### Crystals that contain cobalt: Poisson's ratio and elastic constant C44

The table below covers 9 crystals that contain cobalt and gives the Poisson's ratio and elastic constant C44 of each. PET-OMat-S calculations in UPET supply every value.

| crystal | structure | Poisson's ratio | C44 (GPa) |
|---|---|---|---|
| MnFeCo | P3m1 | 0.23 | 108.37 |
| CoCu2 | fluorite | 0.45 | 14.99 |
| Co2NiIr | P4/mmm | 0.21 | 156.68 |
| Mg2Co | CdI2 type | 0.38 | 18.67 |
| CoPtB2 | I-4m2 | 0.43 | 21.82 |
| AlCoCu | P3m1 | 0.32 | 54.45 |
| Ti3Co | P4/mmm | 0.32 | 61.07 |
| DyFeCo4 | P-6m2 | 0.31 | 56.43 |
| GaCo3N | Pm-3m | 0.30 | 68.53 |

In most cases, a crystal whose Poisson's ratio is higher has a lower elastic constant C44. CoPtB2 and Mg2Co run against this tendency: CoPtB2 has the higher Poisson's ratio (0.43 against 0.38), yet its elastic constant C44 is higher (21.82 GPa against 18.67 GPa). CoCu2 shows the lowest elastic constant C44 (14.99 GPa), while Co2NiIr shows the highest (156.68 GPa).